The following table gives the electron affinity, surface energy, ionisation energy and band gap of 8 films that contain lead. Every value in it was calculated with PBEsol in GPAW 26.7.0.

```
crystal        crystal structure    film  electron affinity (eV)  surface energy (J/m²)  ionisation energy (eV)  band gap (eV)
PbF2(111)               fluorite   3.4 Å                    2.85                  0.518                     6.2            3.4
SrPbF4(11-20)               R-3m   6.2 Å                    1.44                  0.446                     5.8            4.3
Pb3TeSe2(010)               C2/c  19.8 Å                    4.40                  0.393                     4.6            0.2
PbClF(100)                P4/nmm   6.1 Å                    3.00                  0.369                     6.2            3.2
PbTe(010)              NiAs type  11.6 Å                    4.36                  0.326                     4.6            0.2
SnPb2Se3(100)             I4/mmm   8.6 Å                    3.90                  0.299                     4.5            0.6
PbSe(001)              rock salt  15.5 Å                    3.88                  0.260                     4.4            0.5
PbSO3(001)                  Pnma  13.5 Å                    2.64                  0.244                     6.1            3.4
```

Where the band gap is larger, the electron affinity is mostly smaller. Compare SnPb2Se3(100) and PbSe(001). The band gap is 0.6 eV for SnPb2Se3(100) and 0.5 eV for PbSe(001), the electron affinity 3.90 eV and 3.88 eV. Here the crystal with the larger band gap has the larger electron affinity, contrary to the trend. If I average the band gap over the 3 crystals that contain fluorine, I get 3.6 eV. For the rest the mean is 1.0 eV.